The volume per atom and Fermi velocity in the following table are calculated values. They were obtained with revPBE in SIESTA for 6 crystals that contain tin. The column with the mean atomic mass was not calculated in the simulations but taken from the formula of each crystal.

```
crystal	structure	volume per atom (Å³)	mean atomic mass (u)	mean Fermi velocity (×10⁵ m/s)
IrSn2	fluorite	22.525	143.21	7.2
Zn2SnPb	Pm	23.689	114.17	10.9
Ni2AuSn	Heusler	14.985	108.27	6.0
NiSn	R-3m	17.477	88.70	4.6
SiSn	NiAs type	23.688	73.40	9.2
SiSn	rock salt	23.356	73.40	12.8
```

Crystals with a larger volume per atom tend to have a higher Fermi velocity as well. Zn2SnPb and SiSn (rock salt) go against this tendency. The volume per atom is 23.689 Å³ for Zn2SnPb and 23.356 Å³ for SiSn (rock salt), so it is larger for Zn2SnPb, but the Fermi velocity of Zn2SnPb is lower: 10.9 ×10⁵ m/s compared with 12.8 ×10⁵ m/s. The volume per atom ranges from 14.985 Å³ for Ni2AuSn to 23.689 Å³ for Zn2SnPb. SiSn (NiAs type) and SiSn (rock salt) have nearly the same volume per atom (23.688 Å³ and 23.356 Å³), but their Fermi velocity differs clearly: 9.2 ×10⁵ m/s against 12.8 ×10⁵ m/s.

Keep in mind that revPBE usually overestimates volumes a little, so the densities come out slightly low.